Results for crystals that contain silver: band gaps

Below are calculated band gaps for 11 crystals that contain silver. The values come from PW91 calculations run in PySCF. All calculations start from structures previously relaxed with PBE. No calculation is involved in the mean atomic mass. It is fixed by the formula.

```
crystal             structure  band gap (eV)  mean atomic mass (u)
Cs2AgBi                  Cmcm          0.769                145.67
Cs4LiAgBi2               C2/m          0.647                133.05
BaAg2SnSe4               I222          0.150                 98.46
Ag4Au2BrCl5              P3m1          0.000                 90.21
Cs2AgSbCl6              Fm-3m          1.355                 70.81
K2AgAs                   Cmcm          1.119                 65.25
CsKAgSbCl6              F-43m          1.322                 61.43
K4Ag2AsP                 Amm2          1.241                 59.75
K2AgP                    Cmcm          1.270                 54.26
K2AgSbCl6               Fm-3m          1.286                 52.05
MgAgF3       cubic perovskite          2.071                 37.83
```

MgAgF3 has the largest band gap in the table (2.071 eV), and Ag4Au2BrCl5 has the smallest band gap (0.000 eV). Crystals with a higher mean atomic mass tend to have a smaller band gap. Cs2AgBi has a higher mean atomic mass than Ag4Au2BrCl5, 145.67 u against 90.21 u, but a larger band gap, 0.769 eV against 0.000 eV. This runs against the trend.